Listed below are 9 crystals of space group Pmm2 together with their minimum direct gaps. These quantities were computed with PBE0@PBE, and the calculations were run in GPAW. The crystal structures used in these calculations had previously been relaxed with PBEsol. The column for mean atomic mass is derived from the composition of each crystal rather than from the calculations.

| crystal | minimum direct gap (eV) | mean atomic mass (u) |
|---|---|---|
| ZrHf3O8 | 7.236 | 62.9 |
| BaHf2PbO6 | 5.722 | 79.8 |
| BaSn2PbO6 | 4.109 | 67.8 |
| Ba2NbBiO6 | 4.077 | 67.3 |
| Sr2NbBiO6 | 3.904 | 57.3 |
| Ca2NbBiO6 | 3.847 | 47.8 |
| Al3InAs2P2 | 2.677 | 50.9 |
| AlInAsP | 2.420 | 61.9 |
| AlIn3N4 | 1.867 | 53.4 |

Of all the entries, ZrHf3O8 shows the largest minimum direct gap (7.236 eV), while AlIn3N4 shows the smallest minimum direct gap (1.867 eV). In general, the minimum direct gap tends to be larger where the mean atomic mass is higher. A counterexample is provided by BaSn2PbO6 and ZrHf3O8. With a mean atomic mass of 67.8 u, BaSn2PbO6 exceeds the 62.9 u of ZrHf3O8 in this respect, yet its minimum direct gap is smaller: 4.109 eV, as opposed to 7.236 eV for ZrHf3O8. It should be recognized that such calculations cannot determine whether every crystal listed can actually be prepared. Several are known only from theory.